# Density and volume per atom of crystals that contain copper

The density and volume per atom of 9 crystals that contain copper were calculated with PBEsol. The program was GPAW 26.7.0. The results are in the table. The mean atomic mass is not a calculated result. It follows from the formula.

```
crystal            density (g/cm³)  volume per atom (Å³)  mean atomic mass (u)
LiCdCu6 (P4/mmm)             8.305                12.512                    63
AlCuAg (Imm2)                7.739                14.190                    66
LaCu2Ge2 (I4/mmm)            7.725                17.681                    82
Ba2CuWO6 (I4/mmm)            7.699                13.330                    62
Al5NiCuPt2 (P3m1)            7.361                16.225                    72
LaGa3Cu (I4mm)               7.282                18.771                    82
AlGaCu2O4 (P-3m1)            5.636                10.598                    36
Al4CuRu (P2_1/m)             4.702                16.041                    45
Al5CoCu (Cm)                 4.345                14.052                    37
```

The mean atomic mass and the volume per atom mostly rise together. A crystal with a higher mean atomic mass usually has a larger volume per atom. Compare LiCdCu6 and Al4CuRu. The mean atomic mass is higher for LiCdCu6, 63 u against 45 u. Still, the volume per atom of LiCdCu6 is smaller, 12.512 Å³ against 16.041 Å³. LaGa3Cu has the largest volume per atom in the table, 18.771 Å³. The smallest volume per atom belongs to AlGaCu2O4, with 10.598 Å³.